Below are calculated values of mean nearest-neighbour distance and surface energy for 9 films that contain tantalum. The calculations used SevenNet-0 in SevenNet.

```
crystal	crystal structure	film	mean nearest-neighbour distance (Å)	surface energy (J/m²)
HfTaC2(11-20)	R-3m	7.9 Å	2.18	2.949
Ta4C5(001)	I4/m	8.8 Å	2.16	1.879
TaSi3C4(11-20)	P3m1	7.9 Å	1.87	2.270
Ta2O5(010)	Pmmn	13.1 Å	1.93	0.615
TaNbAl6(010)	C2/m	9.6 Å	2.71	1.529
TaSi2(0001)	P6_422	4.4 Å	2.59	1.711
TaCo3(111)	Cu3Au type	4.1 Å	2.49	1.971
LuTaO4(010)	Pc	10.2 Å	1.96	0.666
TaVC2(110)	P4/mmm	6.5 Å	2.10	1.489
```

The mean nearest-neighbour distance and the surface energy show no clear relation in this table. A similar mean nearest-neighbour distance does not mean a similar surface energy. HfTaC2(11-20) has 2.18 Å and 2.949 J/m², while Ta4C5(001) has 2.16 Å and 1.879 J/m².